The table below lists the density and volume per atom of 8 crystals of space group P-6m2, calculated with MACE-MPA-0 in MACE. The column for mean atomic mass requires no calculation of the kind described above. It is determined by the formula.

```
crystal    mean atomic mass (u)  density (g/cm³)  volume per atom (Å³)
MgZnO2                     30.4             4.38                 11.54
Al3InC3                    33.1             4.03                 13.66
CaZnO2                     34.4             3.98                 14.34
Zr2HfNbN4                  63.7             9.09                 11.64
GeSn                       95.7             5.48                 29.00
Co2Ru4WMo                 100.2            12.18                 13.67
NiAuSn2                   123.3             9.97                 20.53
Pt7Si4                    134.4            13.95                 15.99
```

Of the crystals in the table, GeSn has the largest volume per atom (29.00 Å³) and MgZnO2 the smallest (11.54 Å³). There is a general tendency for the volume per atom to be larger in crystals whose mean atomic mass is higher. Pt7Si4 and GeSn run against this tendency. Pt7Si4 has the higher mean atomic mass of the two (134.4 u against 95.7 u), yet its volume per atom is smaller (15.99 Å³ against 29.00 Å³).